**Table of density of states near the Fermi level and Fermi velocity for crystals that contain gold**

The values in this table are density of states near the Fermi level and Fermi velocity for 16 crystals that contain gold, calculated in VASP at the r2SCAN+rVV10 level. All structures used here come from an earlier relaxation with PBEsol. The mean atomic mass is listed for reference. It is fixed by the formula rather than computed.

```
crystal,structure,DOS within 0.2 eV of the Fermi level (states/eV per atom),mean Fermi velocity (×10⁵ m/s),mean atomic mass (u)
YbInAu2,Heusler,0.4,10.34,170.5
LaInAu2,Heusler,0.4,7.93,161.9
In3Au,I4/mmm,0.4,12.98,135.4
ZnAu,R-3m,0.3,11.47,131.2
CuAu,CsCl type,0.3,13.11,130.3
Zn2AuRe,P4/mmm,0.5,4.62,128.5
LaCdCuAu,F-43m,0.9,4.73,128.0
TiAu,P4/nmm,0.5,4.51,122.4
MgAu,R-3m,0.3,11.31,110.6
AlAgAu,R3m,0.2,11.08,110.6
TlAuO2,R-3m,0.3,3.38,108.3
AuAsPI,Pmm2,0.4,7.77,107.4
Ni2Au,Immm,1.2,2.83,104.8
Zn2CoAu,P4/mmm,0.4,5.73,96.7
MnZn2Au,P4/mmm,0.5,5.50,95.7
VZn2Au,P4/mmm,0.5,4.27,94.7
```

Crystals with a higher density of states near the Fermi level tend to have a lower Fermi velocity, though this is a tendency rather than a strict rule. MnZn2Au goes against this. Its density of states near the Fermi level is higher than that of TlAuO2 (0.5 states/eV per atom against 0.3 states/eV per atom), yet its Fermi velocity is higher (5.50 ×10⁵ m/s against 3.38 ×10⁵ m/s). Looking at the Fermi velocity, the range runs from 2.83 ×10⁵ m/s for Ni2Au up to 13.11 ×10⁵ m/s for CuAu. The mean Fermi velocity is 10.42 ×10⁵ m/s for the 3 crystals that contain indium and 6.95 ×10⁵ m/s for all the others.